HSE06 calculations with VASP 6.6.1 were performed for 7 point defects in crystals that contain barium, and the resulting maximum atomic spin moment and gap between filled and empty levels are given in the table. Prior to these calculations, all structures were relaxed with PBEsol.

<table>
<tr><th>crystal</th><th>crystal structure</th><th>defect</th><th>max. spin moment of an atom (μB)</th><th>gap between filled and empty levels (eV)</th></tr>
<tr><td>BaO2</td><td>I4/mmm</td><td>25% F</td><td>0.714</td><td>2.5</td></tr>
<tr><td>Ba2SrTi3O9</td><td>Amm2</td><td>11.1% N</td><td>0.554</td><td>1.6</td></tr>
<tr><td>BaZrO3</td><td>cubic perovskite</td><td>4.17% P</td><td>0.337</td><td>1.4</td></tr>
<tr><td>BaLiH3</td><td>cubic perovskite</td><td>H vacancy, cell of 39 atoms</td><td>0.028</td><td>0.8</td></tr>
<tr><td>Ba2SbI</td><td>P3m1</td><td>I vacancy, cell of 35 atoms</td><td>0.020</td><td>0.5</td></tr>
<tr><td>Ba2HfTiO6</td><td>Fm-3m</td><td>Ba vacancy, cell of 29 atoms</td><td>0.002</td><td>0.0</td></tr>
<tr><td>Ba2TiSnO6</td><td>Amm2</td><td>Ba vacancy, cell of 29 atoms</td><td>0.228</td><td>0.0</td></tr>
</table>

When the crystals are divided according to whether they contain titanium, mean gaps between filled and empty levels of 0.5 eV (for the 3 that do) and 1.3 eV (for the others) are obtained. A larger maximum atomic spin moment is generally accompanied by a larger gap between filled and empty levels, although the trend is not strict. An exception is provided by the Ba vacancy in Ba2TiSnO6 and the I vacancy in Ba2SbI: the Ba vacancy in Ba2TiSnO6 has the larger maximum atomic spin moment (0.228 μB against 0.020 μB), yet its gap between filled and empty levels is smaller (0.0 eV against 0.5 eV).